We calculate density, Young's modulus, transverse speed of sound and bulk modulus for 9 crystals that contain cobalt with PET-OMat-S, running UPET, and list the results below.

| crystal | density (g/cm³) | Young's modulus (GPa) | transverse speed of sound (km/s) | bulk modulus (GPa) |
|---|---|---|---|---|
| Co3Ir4Ru (P2) | 16.479 | 375 | 3.05 | 224.4 |
| Co2Ag (I4/mmm) | 9.422 | 141 | 2.39 | 130.7 |
| CoNiSn2 (P4/mmm) | 9.238 | 24 | 0.93 | 104.8 |
| VCo2Ni2Mo (C2) | 8.987 | 218 | 3.02 | 220.1 |
| Zr4Co4Sb3P (P-43m) | 7.648 | 202 | 3.27 | 127.0 |
| FeCo2Si (Heusler) | 7.558 | 177 | 2.96 | 185.5 |
| CoNi2B3 (C2/m) | 7.268 | 304 | 4.00 | 269.0 |
| TiCo (CsCl type) | 6.686 | 163 | 3.05 | 146.0 |
| CoNi2RuSi8 (P2/m) | 5.075 | 110 | 2.80 | 159.7 |

Among these crystals, Co3Ir4Ru shows the highest density (16.479 g/cm³), while CoNi2RuSi8 shows the lowest (5.075 g/cm³). The density does not follow the transverse speed of sound in any clear way here. Co3Ir4Ru and VCo2Ni2Mo have nearly the same transverse speed of sound (3.05 km/s and 3.02 km/s), but their density differs clearly: 16.479 g/cm³ against 8.987 g/cm³.